# Formation energy and band gap for a set of crystals that contain sulfur

Calculations with rev-vdW-DF2 in Quantum ESPRESSO were carried out for 11 crystals that contain sulfur. The table gives the resulting formation energy and band gap. The mean atomic mass is not a product of the calculations. It is fixed by the chemical formula.

```
crystal,structure,formation energy (eV/atom),band gap (eV),mean atomic mass (u)
Mo4SeS,P-3m1,0.07,0.0,82.47
AsS,Cmc2_1,0.02,0.0,53.49
HgS,Cmcm,-0.01,0.0,116.33
Hg2Si2Te3S3,C2/m,-0.07,0.0,93.63
Ga4GeTe6S,P-3m1,-0.17,0.0,95.77
CuBS2,Amm2,-0.28,0.0,34.62
Si2Sb2TeS5,P1,-0.42,0.9,58.76
TiSn4Se2S8,P3m1,-0.63,0.3,62.48
TaW3SeS7,P3m1,-0.97,0.0,86.32
Mg5CdS6,Cmm2,-1.11,0.3,35.52
Zr3HfS8,R-3m,-1.70,0.7,59.05
```

The formation energy ranges from -1.70 eV/atom for Zr3HfS8 to 0.07 eV/atom for Mo4SeS. On the whole, the band gap is smaller where the formation energy is higher, though the tendency is not strict. The tendency does not hold for Si2Sb2TeS5 and Mg5CdS6. Although the formation energy of Si2Sb2TeS5 is higher (-0.42 eV/atom, compared with -1.11 eV/atom), its band gap of 0.9 eV is larger than the 0.3 eV of Mg5CdS6.